Calculated mean nearest-neighbour distance and formation energy of crystals that contain carbon

For 16 crystals that contain carbon, the mean nearest-neighbour distance and formation energy were obtained from vdW-DF-cx calculations carried out with SIESTA 5.4.2, and the results are collected in the following table.

\begin{tabular}{lrr}
\hline
crystal & mean nearest-neighbour distance (Å) & formation energy (eV/atom) \\
\hline
LiC12 (P6/mmm) & 1.5193 & 0.083 \\
Si3GeSnC3 (R3m) & 2.0186 & 0.011 \\
HfSi3SnC3 (R3m) & 2.0501 & 0.020 \\
CrPC (R-3m) & 2.0701 & 0.431 \\
ZrTi2VC4 (Pmmm) & 2.1415 & -0.838 \\
TaWC (P3m1) & 2.1444 & -0.411 \\
HfSi3Ge2C2 (P3m1) & 2.1728 & 0.067 \\
ZrSi3Ge2C2 (P3m1) & 2.1787 & 0.051 \\
Ti3Al2W3C4 (P3m1) & 2.2265 & -0.594 \\
Mo3Ge2Sn2C3 (P3m1) & 2.2404 & 0.493 \\
Si3Ge2PbC2 (P3m1) & 2.2485 & 0.205 \\
Hf4CN3 (C2/m) & 2.2615 & -1.931 \\
Zr2Hf2CN3 (Cm) & 2.2664 & -1.942 \\
Zr2Mo3Sn2C3 (P3m1) & 2.2908 & 0.479 \\
SiSn3C (R3m) & 2.3475 & 0.540 \\
MgSc6CdC2 (Fm-3m) & 2.4637 & -0.464 \\
\hline
\end{tabular}

Among the crystals in the table, MgSc6CdC2 has the largest mean nearest-neighbour distance, at 2.4637 Å, while LiC12 has the smallest, at 1.5193 Å. Knowing the mean nearest-neighbour distance of a crystal in the table gives little indication of its formation energy. For Ti3Al2W3C4 the mean nearest-neighbour distance is 2.2265 Å and for Hf4CN3 it is 2.2615 Å, nearly the same value, but the formation energy is -0.594 eV/atom for the former and -1.931 eV/atom for the latter.